For 16 crystals that contain cadmium, the band gap, volume per atom and formation energy were computed with PBEsol in VASP, and the results appear in the table.

```
crystal     structure  band gap (eV)  volume per atom (Å³)  formation energy (eV/atom)
Cd3SnTe4        Pm-3m          0.000                 27.88                     -0.2785
Cd3Hg2Te4S         Cm          0.000                 32.33                     -0.2939
K2SrCdSb2      Pmc2_1          0.341                 32.79                     -0.6249
MgCd5TeSe5         Cm          0.559                 28.78                     -0.6310
ZnCd3Se4       Pmc2_1          0.658                 26.65                     -0.5797
Cd3Se2S            Cm          0.618                 27.06                     -0.5741
ZnCd3F8          Cmmm          2.714                 14.36                     -2.1731
Cd5Te3SeS          Pm          0.195                 30.99                     -0.4301
Cd4HgTe5          R3m          0.192                 34.30                     -0.3294
CdSnSb2           R3m          0.000                 34.37                      0.0446
ZnCdTe2        Pmc2_1          0.875                 30.97                     -0.3751
CdAu          WC type          0.000                 18.32                     -0.1129
MgCd3SeS3         R3m          1.350                 25.03                     -0.7886
Cd5Se4O        I4/mmm          0.000                 20.85                     -0.5092
ErYCdHg         F-43m          0.000                 24.87                     -0.5315
Li2CdAg3        P-3m1          0.000                 16.22                     -0.1835
```

The volume per atom ranged from 14.36 Å³ for ZnCd3F8 to 34.37 Å³ for CdSnSb2. Knowing the volume per atom of a crystal here said little about its formation energy. Averaged over the 6 crystals that contain tellurium, the volume per atom came to 30.88 Å³. For the others it was 24.05 Å³.

With PBEsol, band gaps usually come out smaller than the measured ones.